### Computed elastic constant C12 and formation energy across a set of crystals of space group P2_13

This table reports the elastic constant C12 and formation energy of 8 crystals of space group P2_13, calculated with PBEsol using GPAW. The mean atomic mass is not a calculated result but follows directly from the chemical formula.

<table>
<tr><th>crystal</th><th>C12 (GPa)</th><th>formation energy (eV/atom)</th><th>mean atomic mass (u)</th></tr>
<tr><td>OsPb</td><td>135.5</td><td>1.0713</td><td>198.71</td></tr>
<tr><td>CoGe</td><td>136.5</td><td>-0.3005</td><td>65.78</td></tr>
<tr><td>RuGe</td><td>160.3</td><td>-0.3265</td><td>86.85</td></tr>
<tr><td>OsSi</td><td>209.2</td><td>-0.3951</td><td>109.16</td></tr>
<tr><td>FeSi</td><td>151.8</td><td>-0.6140</td><td>41.97</td></tr>
<tr><td>RuSi</td><td>178.7</td><td>-0.6813</td><td>64.58</td></tr>
<tr><td>CoSi</td><td>160.6</td><td>-0.7115</td><td>43.51</td></tr>
<tr><td>HfSO</td><td>114.4</td><td>-2.6047</td><td>75.52</td></tr>
</table>

Among these crystals, OsSi has the highest elastic constant C12, 209.2 GPa, and HfSO the lowest elastic constant C12, 114.4 GPa. No clear relation between the elastic constant C12 and the mean atomic mass is apparent in this table.

Despite nearly equal elastic constant C12 (135.5 GPa for OsPb, 136.5 GPa for CoGe), these two crystals differ clearly in mean atomic mass (198.71 u and 65.78 u). On average, crystals that contain silicon (4 of them) show an elastic constant C12 of 175.1 GPa, and the others one of 136.7 GPa.